**Calculated electron–phonon coupling constant, mean nearest-neighbour distance and phonon-limited resistivity at 300 K for crystals that contain silicon**

Calculated electron–phonon coupling constant, mean nearest-neighbour distance and phonon-limited resistivity at 300 K for 6 crystals that contain silicon are tabulated here. Method: r2SCAN, program: unnamed code.

```
crystal   structure  electron–phonon coupling λ  mean nearest-neighbour distance (Å)  resistivity from phonons at 300 K (μΩ cm)
TiPtSiGe     Pmn2_1                         0.3                                2.526                                       58.1
TaMoSi        P-62m                         0.3                                2.556                                       58.0
Ti6Si2Ge      P-62m                         0.3                                2.594                                       40.7
SrSi2     CdI2 type                         0.2                                2.674                                       25.7
HfRu2Si2     I4/mmm                         0.4                                2.484                                       20.5
TiTa2Si6       C222                         0.3                                2.557                                       14.2
```

The mean nearest-neighbour distance ranges from 2.484 Å for HfRu2Si2 to 2.674 Å for SrSi2. Where the electron–phonon coupling constant is larger, the mean nearest-neighbour distance is smaller in most cases.